The band gap, maximum zone-centre phonon frequency without LO shift and formation energy of 11 crystals of space group F-43m fill the table below. None of these numbers is measured. VASP computes them all with PBE. Measured band gaps are usually larger than those that PBE predicts.

| crystal | band gap (eV) | max. phonon at Γ, no LO shift (cm⁻¹) | formation energy (eV/atom) |
|---|---|---|---|
| ZrSiO4 | 4.88 | 1033.78 | −3.04 |
| HfSiO4 | 4.78 | 1055.40 | −3.09 |
| CsLiMoO4 | 4.37 | 918.58 | −2.23 |
| CsKSnCl6 | 2.55 | 285.73 | −1.51 |
| CaHfMoO6 | 1.37 | 920.98 | −2.70 |
| Al5AgS8 | 1.31 | 453.53 | −0.95 |
| TlO4F | 0.00 | 606.53 | 1.05 |
| In2AuBi | 0.00 | 90.23 | 0.03 |
| AlCu2Ru | 0.00 | 297.55 | −0.15 |
| ScZnAlPd | 0.00 | 250.03 | −0.65 |
| Zn2AlAg | 0.00 | 182.14 | 0.08 |

HfSiO4 has the highest maximum zone-centre phonon frequency without LO shift in the table, 1055.40 cm⁻¹, while In2AuBi has the lowest, 90.23 cm⁻¹. Crystals with a larger band gap mostly have a higher maximum zone-centre phonon frequency without LO shift as well.

Compare CsKSnCl6 with TlO4F. The band gap is larger for CsKSnCl6, 2.55 eV against 0.00 eV, and still the maximum zone-centre phonon frequency without LO shift of CsKSnCl6 is lower: 285.73 cm⁻¹ against 606.53 cm⁻¹. Among the crystals, 5 contain oxygen. Their mean maximum zone-centre phonon frequency without LO shift is 907.05 cm⁻¹, against 259.87 cm⁻¹ for all the others.